The table below lists the effective electron mass and band gap of 14 crystals that contain silicon. All values were calculated with r2SCAN+rVV10 in VASP 6.6.1.

```
crystal        structure  electron mass (mₑ)  band gap (eV)
Mg2TiSiO6             R3               2.452          3.871
SiS2                Ibam               0.862          3.109
SiSe2               Ibam               0.651          1.998
ScInSi2O7             C2               0.537          4.277
Mg2SiGeAs4           I-4               0.518          1.419
CrSiSe3              R-3               0.513          1.130
Si2GeO6               C2               0.508          5.491
Si3N4             P6_3/m               0.492          4.959
VCoSi       half-Heusler               0.382          0.807
GeSiC2             P-4m2               0.298          1.759
Si11Ge3             Imm2               0.281          0.628
SiGe                  Cm               0.268          0.645
ZnSiN2               R3m               0.252          1.132
SiGe3              P-4m2               0.116          0.561
```

The effective electron mass ranges from 0.116 mₑ for SiGe3 to 2.452 mₑ for Mg2TiSiO6. When we compare band gap and effective electron mass, we find that the two tend to rise together: a larger band gap mostly goes with a larger effective electron mass. The trend does not hold for Si2GeO6 and SiS2. Although the band gap of Si2GeO6 is larger (5.491 eV compared with 3.109 eV), its effective electron mass of 0.508 mₑ is smaller than the 0.862 mₑ of SiS2. One more exception can be observed. Here Si3N4 shows a larger band gap than SiSe2, with 4.959 eV against 1.998 eV, while the effective electron mass of Si3N4 (0.492 mₑ) is smaller than that of SiSe2 (0.651 mₑ).